For 7 films that contain mercury, the surface energy, minimum direct gap and electron affinity given below were obtained from PBE calculations carried out in GPAW.

| crystal | crystal structure | film | surface energy (J/m²) | minimum direct gap (eV) | electron affinity (eV) |
|---|---|---|---|---|---|
| ZnHgTeS(11-20) | R3m | 8.6 Å | 0.18 | 1.07 | 4.4 |
| Zn3CdHg2Se6(010) | Cm | 19.0 Å | 0.17 | 0.67 | 4.8 |
| ZnHg2SeS2(11-20) | P3m1 | 10.4 Å | 0.18 | 0.80 | 4.7 |
| HgSe(10-10) | P3_221 | 4.9 Å | 0.36 | 0.89 | 4.4 |
| MgHg2Te2Se(100) | I-4m2 | 4.6 Å | 0.14 | 1.28 | 4.2 |
| HgTe(110) | zinc blende | 4.7 Å | 0.08 | 1.28 | 3.8 |
| Cu2HgI4(101) | I-42m | 5.6 Å | 0.06 | 1.28 | 4.1 |

The 3 crystals that contain zinc have a mean minimum direct gap of 0.85 eV, compared with 1.18 eV for the others. A larger minimum direct gap is, for most entries, accompanied by a smaller electron affinity.